## Crystals that contain yttrium: effective hole mass and density

The table lists the effective hole mass and density of 11 crystals that contain yttrium, calculated with PBE in VASP 6.6.1.

```
crystal               hole mass (mₑ)  density (g/cm³)
YSc2Al3N6 (P2/m)                 0.3              4.3
YScAlN3 (P2_1)                   1.2              4.0
YSc2GaN4 (I4/mmm)                0.4              5.2
Cs2Y2Cd2TeSe5 (Amm2)             0.5              4.8
YSc3Al4N8 (R-3m)                 0.5              4.4
YAl2N3 (Immm)                    0.4              4.7
LuY3O6 (Cm)                      0.9              6.6
CsCaYTe3 (Cmcm)                  1.0              4.2
Y4AlGa3N8 (Pm)                   1.8              4.8
YNbO4 (P2_1/c)                   4.8              5.1
Y3ZnTlAs4 (P-43m)                0.8              4.7
```

Of all entries, YNbO4 has the largest effective hole mass, at 4.8 mₑ, and YSc2Al3N6 the smallest effective hole mass, at 0.3 mₑ. In this table, the density and the effective hole mass show no clear relation.